### Computed values for crystals that contain bismuth: minimum optical phonon frequency and maximum zone-centre phonon frequency without LO shift

These are my PET-OMAD-S results from UPET 0.3.1 for 9 crystals that contain bismuth, listing the minimum optical phonon frequency and maximum zone-centre phonon frequency without LO shift of each.

\begin{tabular}{lrr}
\hline
crystal & min. optical phonon at Γ (cm⁻¹) & max. phonon at Γ, no LO shift (cm⁻¹) \\
\hline
SrSnBi2 (I4/mmm) & 15.24 & 124 \\
BiSb3Te4Se2 (Cm) & 37.25 & 166 \\
RhPbBi (Ima2) & 56.66 & 160 \\
In2Pt8Bi (P4/mmm) & 44.77 & 185 \\
CaMg2BiN (P4/mmm) & 68.13 & 384 \\
In5BiSb4 (I-4m2) & 30.68 & 177 \\
Cd2Bi (P6\_3/mmc) & 22.82 & 115 \\
LiBiTe2 (R-3m) & 59.77 & 212 \\
NaV2BiO7 (C2) & 86.49 & 899 \\
\hline
\end{tabular}

I get the highest maximum zone-centre phonon frequency without LO shift for NaV2BiO7, 899 cm⁻¹, and the lowest maximum zone-centre phonon frequency without LO shift for Cd2Bi, 115 cm⁻¹. As a rough trend, the entries with a higher minimum optical phonon frequency also have a higher maximum zone-centre phonon frequency without LO shift. It doesn't hold for every pair. For RhPbBi I get a minimum optical phonon frequency of 56.66 cm⁻¹ and a maximum zone-centre phonon frequency without LO shift of 160 cm⁻¹, for In5BiSb4 a minimum optical phonon frequency of 30.68 cm⁻¹ and a maximum zone-centre phonon frequency without LO shift of 177 cm⁻¹, so RhPbBi has the higher minimum optical phonon frequency but its maximum zone-centre phonon frequency without LO shift is lower.